Results for films that contain nitrogen: mean nearest-neighbour distance and surface energy

The table lists the mean nearest-neighbour distance and surface energy of 15 films that contain nitrogen, calculated with SevenNet-0 in SevenNet.

| crystal | crystal structure | film | mean nearest-neighbour distance (Å) | surface energy (J/m²) |
|---|---|---|---|---|
| Al2PN(11-20) | R-3m | 6.3 Å | 2.02 | 0.432 |
| In5AsP2N2(100) | I-4m2 | 5.9 Å | 2.33 | 0.523 |
| Sc2InN3(010) | Immm | 4.5 Å | 2.18 | 0.890 |
| MgSnN2(11-20) | P-6m2 | 7.5 Å | 2.12 | 1.145 |
| ZrTiNbN3(010) | Imm2 | 4.4 Å | 2.02 | 1.155 |
| Zr2Ti2CrN5(010) | Immm | 6.5 Å | 2.10 | 1.269 |
| YAlGaN3(100) | P2_1 | 15.3 Å | 1.95 | 1.409 |
| Ge2N2O(010) | Cmc2_1 | 8.7 Å | 1.78 | 1.458 |
| Zr6CN5(100) | C2/m | 14.7 Å | 2.25 | 2.033 |
| TiMoN(110) | I4_1md | 4.4 Å | 2.01 | 2.061 |
| TaNbN(11-20) | P3m1 | 7.7 Å | 2.10 | 2.126 |
| BeSiN2(110) | I-42d | 5.8 Å | 1.67 | 2.190 |
| Zr2HfTi3N6(100) | C2/m | 4.7 Å | 2.07 | 2.283 |
| TaMoN(100) | P4/nmm | 6.2 Å | 2.11 | 2.446 |
| Sc4AlN5(100) | C2/m | 9.0 Å | 2.07 | 2.923 |

- The largest mean nearest-neighbour distance in the table belonged to In5AsP2N2(100) (2.33 Å), the smallest to BeSiN2(110) (1.67 Å).
- Across the entries, the mean nearest-neighbour distance and the surface energy varied without a clear pattern between them.
- For Al2PN(11-20) the mean nearest-neighbour distance was 2.02 Å and the surface energy 0.432 J/m². For TiMoN(110) the mean nearest-neighbour distance was close, at 2.01 Å, but the surface energy was 2.061 J/m².